For 10 films that contain gallium, the band gap and electron affinity were computed at the PBE0@PBE level with GPAW. The table gives the results. Before these calculations, all structures were relaxed with a different method, r2SCAN.

```
crystal            crystal structure    film  band gap (eV)  electron affinity (eV)
AgGaS2(110)                    I-42d   8.2 Å          3.629                     3.6
AlGaInN3(001)                   P2_1   9.8 Å          3.479                     3.8
GaAs(11-20)                 wurtzite   4.1 Å          3.209                     3.1
Al2GaInSbAs3(010)                 Cm   4.2 Å          2.997                     3.0
GaB2As3(100)                    Imm2   3.6 Å          2.923                     3.2
Ga3AlAs4(11-20)                 P3m1   8.0 Å          2.763                     3.2
AlGaIn2P4(010)                    Cm   8.1 Å          2.727                     3.5
Ga3As2P(100)                   I-4m2  10.0 Å          2.149                     3.6
GaInP2(11-20)                    R3m   6.0 Å          1.861                     4.2
CaGaGeH(11-20)                  P3m1  10.4 Å          1.528                     3.1
```

Knowing the band gap of a crystal here says little about its electron affinity.